# Crystals that contain magnesium: minimum direct gap and electronic permittivity

Using the unnamed code with r2SCAN+D3(BJ)-ATM, we calculated the minimum direct gap and electronic permittivity of 10 crystals that contain magnesium. Here are the numbers.

<table>
<tr><th>crystal</th><th>structure</th><th>minimum direct gap (eV)</th><th>electronic relative permittivity</th></tr>
<tr><td>MgSe</td><td>rock salt</td><td>3.554</td><td>5.76</td></tr>
<tr><td>MgTiO3</td><td>P4mm</td><td>3.707</td><td>3.85</td></tr>
<tr><td>MgZn3O4</td><td>P3m1</td><td>1.694</td><td>3.83</td></tr>
<tr><td>MgS</td><td>P6_3mc</td><td>4.210</td><td>3.76</td></tr>
<tr><td>MgGeO3</td><td>Cmcm</td><td>3.762</td><td>3.64</td></tr>
<tr><td>MgGeO3</td><td>R-3</td><td>5.056</td><td>3.37</td></tr>
<tr><td>MgO</td><td>rock salt</td><td>5.786</td><td>2.99</td></tr>
<tr><td>MgCl2</td><td>R-3m</td><td>6.452</td><td>2.74</td></tr>
<tr><td>MgCO3</td><td>R-3c</td><td>6.427</td><td>2.67</td></tr>
<tr><td>NaMgF3</td><td>cubic perovskite</td><td>7.565</td><td>1.87</td></tr>
</table>

Of all the crystals listed, MgSe has the highest electronic permittivity at 5.76, while NaMgF3 has the lowest at 1.87. The minimum direct gap and the electronic permittivity mostly move in opposite directions here. A crystal with a larger minimum direct gap usually has a lower electronic permittivity. For MgSe against MgZn3O4 it works the other way: the larger minimum direct gap belongs to MgSe (3.554 eV against 1.694 eV), but the electronic permittivity of MgSe is higher (5.76 against 3.83).